## Calculated values of mean nearest-neighbour distance and effective electron mass for crystals that contain aluminium

For 14 crystals that contain aluminium, the mean nearest-neighbour distance and effective electron mass were calculated with PBE+D3(BJ), using SIESTA. The results are collected in the following table. No calculation was needed for the mean atomic mass, which was obtained from the formula of each crystal.

\begin{tabular}{lrrrr}
\hline
crystal & structure & mean atomic mass (u) & mean nearest-neighbour distance (Å) & electron mass (mₑ) \\
\hline
Li3AlH6 & R-3 & 5.4 & 1.7681 & 0.66 \\
AlN & wurtzite & 20.5 & 1.8921 & 0.35 \\
CaAlF5 & C2/c & 23.2 & 1.8774 & 0.57 \\
AlAgSi2N4 & I-4 & 30.9 & 1.8413 & 0.33 \\
GaAlN2 & R3m & 31.2 & 1.9092 & 0.22 \\
RbAlO2 & Pna2\_1 & 36.1 & 2.0413 & 0.38 \\
Al5Ga3SbP7 & Cm & 42.7 & 2.3839 & 0.37 \\
Al4As3P & Pm & 45.5 & 2.4227 & 0.30 \\
Al4TeSe2S & P3m1 & 53.2 & 2.4862 & 0.65 \\
Al6Sb3As2P & P31m & 59.0 & 2.4890 & 0.13 \\
GaAlAs2 & R3m & 61.6 & 2.4697 & 0.06 \\
AlIn7P8 & P-42m & 67.4 & 2.5065 & 0.08 \\
Al2Ga2Sb3As & Fmm2 & 79.2 & 2.5570 & 0.12 \\
AlAgTe2 & I-42d & 97.5 & 2.6729 & 0.12 \\
\hline
\end{tabular}

- Where the mean atomic mass was higher, the effective electron mass was mostly smaller.
- This did not hold for Al4TeSe2S and AlAgSi2N4. The mean atomic mass of Al4TeSe2S was higher (53.2 u against 30.9 u), while its effective electron mass was larger (0.65 mₑ against 0.33 mₑ).
- The largest effective electron mass in the table was that of Li3AlH6, 0.66 mₑ, and the smallest was that of GaAlAs2, 0.06 mₑ.
- For the 4 crystals that contain arsenic, the mean effective electron mass was 0.15 mₑ. For the rest of the table it was 0.37 mₑ.